Comparing defect formation energy and gap between filled and empty levels across point defects in crystals that contain arsenic

Here we have calculated the defect formation energy and gap between filled and empty levels for 9 point defects in crystals that contain arsenic, using PBE as the method and Quantum ESPRESSO as the program, and collected the results in a table.

```
crystal    crystal structure                                                                       defect  defect formation energy (eV)  gap between filled and empty levels (eV)
VBi2AsO8                 I-4                             V-on-Bi antisite (site 2 of 2), cell of 24 atoms                         −0.32                                      0.30
AlAs             zinc blende                                          As-on-Al antisite, cell of 32 atoms                          1.24                                      0.52
Al4SbAs2P                 Pm                            Al-on-As antisite (site 1 of 2), cell of 32 atoms                          3.27                                      0.14
AlGa2As3                  Cm  O interstitial, −1.6% biaxial strain in the (10-10) plane, cell of 25 atoms                         −1.32                                      0.63
Al2In3As5                 Cm                                            Al interstitial, cell of 31 atoms                          2.75                                      0.00
In2SbAs                 P3m1                                          In-on-As antisite, cell of 36 atoms                          1.64                                      0.00
Al2AsP                  P3m1                          Al vacancy (next to 3 As and 1 P), cell of 35 atoms                          4.01                                      0.00
AlInSbAs                 R3m                                          Sb-on-As antisite, cell of 28 atoms                          0.45                                      0.08
AlInAsP                  R3m                                            Al interstitial, cell of 29 atoms                          2.76                                      0.00
```

Averaged over the 4 crystals that contain indium, the gap between filled and empty levels is 0.02 eV. For all the other crystals, the average is 0.32 eV. There is a clear inverse trend between the defect formation energy and the gap between filled and empty levels. On the whole, the crystals with a higher defect formation energy show a smaller gap between filled and empty levels. An exception can be found in the Al-on-As antisite in Al4SbAs2P and the In-on-As antisite in In2SbAs. With 3.27 eV, the Al-on-As antisite in Al4SbAs2P has a higher defect formation energy than the In-on-As antisite in In2SbAs with 1.64 eV, yet its gap between filled and empty levels (0.14 eV) is larger than the gap between filled and empty levels of the In-on-As antisite in In2SbAs (0.00 eV).

The defect energies shown are for neutral defects, with atoms exchanged with the pure elements.